I used CP2K 2026.2 with PBE+D3 to calculate the band gap, density and lattice parameter a of 8 crystals of space group Pmc2_1. The table collects the results. The mean atomic mass is listed for reference and follows from the formula alone. Calculated with PBE+D3, band gaps are usually smaller than those found in measurements.

| crystal | band gap (eV) | mean atomic mass (u) | density (g/cm³) | a (Å) |
|---|---|---|---|---|
| AgBiO2 | 0.63 | 87.21 | 8.9 | 4.63 |
| TeO2 | 2.66 | 53.20 | 5.5 | 5.47 |
| GaInAs2 | 0.00 | 83.60 | 5.3 | 4.18 |
| GaInAsP | 0.33 | 72.61 | 4.9 | 4.11 |
| GaInP2 | 0.86 | 61.62 | 4.4 | 4.01 |
| SeO2 | 3.37 | 36.99 | 4.0 | 5.20 |
| AlInP2 | 1.55 | 50.94 | 3.7 | 4.01 |
| SO2 | 4.05 | 21.35 | 2.4 | 4.87 |

- Of the crystals listed, AgBiO2 has the highest density (8.9 g/cm³) and SO2 the lowest density (2.4 g/cm³).
- The density tends to grow with the mean atomic mass, with some exceptions.
- I note GaInAsP and TeO2 as one departure from the rule. The mean atomic mass of GaInAsP (72.61 u) is higher than that of TeO2 (53.20 u), and still its density, 4.9 g/cm³, is lower than 5.5 g/cm³.
- GaInAsP is less dense than TeO2 even though its atoms are heavier. The reason is that they take up more room, with a volume per atom of 24.68 Å³ against 15.92 Å³.
- One element changes down its group in SO2 2.4 g/cm³, SeO2 4.0 g/cm³, TeO2 5.5 g/cm³, and each time the density goes up.